# Crystals that contain silicon and their Poisson's ratio, shear modulus and formation energy

We calculate the Poisson's ratio, shear modulus and formation energy of 8 crystals that contain silicon with MACE-MPA-0 in MACE, and the following table reports the results.

| crystal | Poisson's ratio | shear modulus (GPa) | formation energy (eV/atom) |
|---|---|---|---|
| TaNbSi4 (P2) | 0.243 | 149 | -0.524 |
| Si5SnC6 (R3) | 0.217 | 134 | -0.046 |
| Nb2NiSi2 (Immm) | 0.252 | 129 | -0.711 |
| Mn2GaCo4Si (R-3m) | 0.270 | 101 | -0.355 |
| HfTaSiC (R3m) | 0.331 | 59 | -0.598 |
| TiNb2SiC4 (P3m1) | 0.366 | 46 | -0.040 |
| SiSn (R-3m) | 0.352 | 18 | 0.163 |
| Si3Sn3Pb4 (Cm) | 0.371 | 11 | 0.232 |

A higher formation energy tends to go with a lower shear modulus in this table. Si5SnC6 and HfTaSiC depart from the trend. With a formation energy of -0.046 eV/atom, Si5SnC6 exceeds HfTaSiC (-0.598 eV/atom), yet the shear modulus of Si5SnC6, 134 GPa, is higher than that of HfTaSiC, 59 GPa. If we separate the 3 crystals that contain tin from the rest, their mean formation energy is 0.116 eV/atom, against -0.446 eV/atom for the remainder. The formation energy spans a range from -0.711 eV/atom for Nb2NiSi2 to 0.232 eV/atom for Si3Sn3Pb4. These calculations leave open whether each of the crystals can actually be made, and some are known only on paper.